# Data set: degree of spin polarisation near the Fermi level, density of states near the Fermi level and net spin moment per atom of crystals with the half-Heusler structure

Here we report the degree of spin polarisation near the Fermi level, density of states near the Fermi level and net spin moment per atom for 6 crystals with the half-Heusler structure, all calculated with revPBE using FLEUR. A prior relaxation with PBEsol provides the crystal structures for these calculations.

| crystal | degree of spin polarisation (%) | DOS within 0.2 eV of the Fermi level (states/eV per atom) | net moment per atom (μB) |
|---|---|---|---|
| VNiSi | 80.9 | 1.301 | 0.29 |
| CoMoSi | 46.8 | 1.244 | 0.23 |
| NiMoSi | 21.5 | 0.992 | 0.47 |
| MnCoS | 99.8 | 0.644 | 1.33 |
| MnCoSe | 99.3 | 0.557 | 1.33 |
| MnCoTe | 100.0 | 0.405 | 1.33 |

A larger net spin moment per atom generally goes with a lower density of states near the Fermi level in this table. VNiSi breaks the pattern relative to CoMoSi. Its net spin moment per atom is larger (0.29 μB against 0.23 μB), while its density of states near the Fermi level is higher (1.301 states/eV per atom against 1.244 states/eV per atom). MnCoTe shows the lowest density of states near the Fermi level (0.405 states/eV per atom), while VNiSi shows the highest (1.301 states/eV per atom). The series MnCoS 0.644 states/eV per atom, MnCoSe 0.557 states/eV per atom, MnCoTe 0.405 states/eV per atom replaces one element by the next one down its group, and the density of states near the Fermi level drops at every step. The mean density of states near the Fermi level is 1.179 states/eV per atom among the 3 crystals that contain silicon and 0.535 states/eV per atom among the others.